We calculated the formation energy, lattice parameter a and density of 7 crystals of space group P-43m that contain nitrogen with LAK in VASP 6.6.1. The table collects the results.

| crystal | formation energy (eV/atom) | a (Å) | density (g/cm³) |
|---|---|---|---|
| Al3BN4 | −1.28 | 4.2053 | 3.3 |
| GaAl3N4 | −1.36 | 4.4222 | 4.0 |
| TiAl3N4 | −1.37 | 4.4570 | 3.5 |
| In4As3N | −0.24 | 5.9174 | 5.6 |
| ScAl3N4 | −1.54 | 4.5197 | 3.3 |
| In4Sb3N | −0.06 | 6.2852 | 5.6 |
| In4P3N | −0.29 | 5.7475 | 5.0 |

Averaged over the 3 crystals that contain indium, the density is 5.4 g/cm³. The remaining crystals average 3.5 g/cm³. Crystals with a higher formation energy tend to have a higher density. Against this tendency, Al3BN4 has a higher formation energy than TiAl3N4 (−1.28 eV/atom and −1.37 eV/atom) and still a lower density (3.3 g/cm³ and 3.5 g/cm³).